### Crystals that contain gallium and their band gaps

Below are 15 crystals that contain gallium. Their band gaps were calculated with BLYP. The program was Quantum ESPRESSO 7.5. Structure relaxation was done separately, with PBE. The mean atomic mass is not a result of the calculations. It follows from the formula.

```
crystal	structure	band gap (eV)	mean atomic mass (u)
Al2GaB3P3N3	P31m	1.175	24.3
AlGaO3	R3c	3.709	28.9
AlGa2BN4	Cm	2.804	29.2
AlGaInB3P3N3	P3	0.613	31.6
ScGa2InO6	R3	2.620	39.5
GaAlP2	R3m	1.699	39.7
GaN	zinc blende	1.635	41.9
Zn3GaInO6	R3m	1.070	43.3
YGaN2	I4_1/amd	1.838	46.7
YGa5Co	P4/mmm	0.000	70.9
GaNi6Bi	Pmm2	0.000	78.9
Ga3SbAs2	Imm2	0.000	80.1
GaIn4As4P	I4mm	0.000	86.0
GaIn4SbAs4	I4mm	0.000	95.0
Ga3In2Sb4P	R3m	0.000	95.7
```

The mean atomic mass and the band gap tend to move in opposite directions. There may be exceptions. The tendency does not hold for YGaN2 and AlGaInB3P3N3. The mean atomic mass of YGaN2 is 46.7 u, that of AlGaInB3P3N3 is 31.6 u. The band gap of YGaN2 is 1.838 eV, that of AlGaInB3P3N3 is 0.613 eV, so it is larger for YGaN2. 3 crystals in the table contain oxygen. Their mean band gap is 2.466 eV. The mean for the others is 0.814 eV.